# Calculated maximum atomic spin moment and gap between filled and empty levels for point defects in crystals that contain fluorine

The table holds calculated maximum atomic spin moment and gap between filled and empty levels for 6 point defects in crystals that contain fluorine. All runs used PBEsol in GPAW. The geometries come from an earlier relaxation with r2SCAN.

```
crystal     crystal structure                       defect  max. spin moment of an atom (μB)  gap between filled and empty levels (eV)
HfSF2                  P4/mmm  F vacancy, cell of 31 atoms                               0.2                                      0.38
MnF2                 P4_2/mnm   Fe-doped, cell of 24 atoms                               4.4                                      0.19
ZnF2                   rutile   Cu-doped, cell of 24 atoms                               0.7                                      0.16
GaF3                     R-3c   Hg-doped, cell of 32 atoms                               0.3                                      0.00
ZrZnF6                  Fm-3m                      16.7% O                               0.5                                      0.00
NaZr2CoF11               C2/m                      9.09% O                               3.1                                      0.00
```

I find no clear link between the maximum atomic spin moment and the gap between filled and empty levels for these crystals. The maximum atomic spin moment is largest for Fe-doped MnF2 and smallest for the F vacancy in HfSF2, at 4.4 μB and 0.2 μB respectively.